Using MACE 0.3.16, the mean nearest-neighbour distance and longitudinal speed of sound of the 10 crystals of space group Pmmm that contain molybdenum collected in this table were computed with MACE-MPA-0.

```
crystal      mean nearest-neighbour distance (Å)  longitudinal speed of sound (km/s)
ReW6Mo                                      2.58                                 4.9
TaNbAl12Mo2                                 2.65                                 7.3
TiAl2Mo                                     2.68                                 6.8
Ti3MoN4                                     2.10                                 8.4
FePt2Mo                                     2.71                                 5.2
NbCoRuMo                                    2.70                                 5.6
FeCu2Mo                                     2.51                                 5.2
MnNi2Mo                                     2.52                                 5.7
Zr2Al12WMo                                  2.71                                 7.0
Ni2RuMo                                     2.57                                 6.2
```

The crystals NbCoRuMo and Zr2Al12WMo have almost the same mean nearest-neighbour distance, 2.70 Å and 2.71 Å, but clearly different values of longitudinal speed of sound, 5.6 km/s and 7.0 km/s. Comparing the mean nearest-neighbour distance with the longitudinal speed of sound across the table reveals no systematic trend.